10 crystals of space group R-3m that contain carbon. Columns: lattice parameter a and Fermi velocity. Values calculated with AM05, run in VASP. Note on mean atomic mass: derived from the formula only.

| crystal | a (Å) | mean Fermi velocity (×10⁵ m/s) | mean atomic mass (u) |
|---|---|---|---|
| V2AlC | 2.8851 | 2.5 | 35 |
| Ti2AsC | 3.1646 | 3.1 | 46 |
| Ti2AlC | 3.0359 | 3.9 | 34 |
| ZrVC2 | 3.1116 | 4.1 | 42 |
| Nb2AlC | 3.1076 | 4.1 | 56 |
| Ti2CO | 3.0048 | 4.8 | 31 |
| TiWC2 | 3.0389 | 6.0 | 64 |
| ZrWC2 | 3.1636 | 6.0 | 75 |
| HfWC2 | 3.1422 | 6.3 | 97 |
| TaNbC2 | 3.1465 | 7.5 | 74 |

Where the lattice parameter a is larger, the mean atomic mass is mostly higher too. Counterexample: lattice parameter a of Ti2AsC is larger than that of HfWC2 (3.1646 Å, 3.1422 Å), yet the mean atomic mass of Ti2AsC is lower (46 u, 97 u). Another exception: the lattice parameter a of ZrVC2 is larger than that of TiWC2 (3.1116 Å vs. 3.0389 Å), yet the mean atomic mass of ZrVC2 is lower (42 u vs. 64 u). Ti2AlC and TiWC2 match closely in lattice parameter a (3.0359 Å vs 3.0389 Å) while differing in mean atomic mass (34 u vs 64 u). The 3 crystals that contain aluminium average 3.0095 Å in lattice parameter a. The others average 3.1103 Å.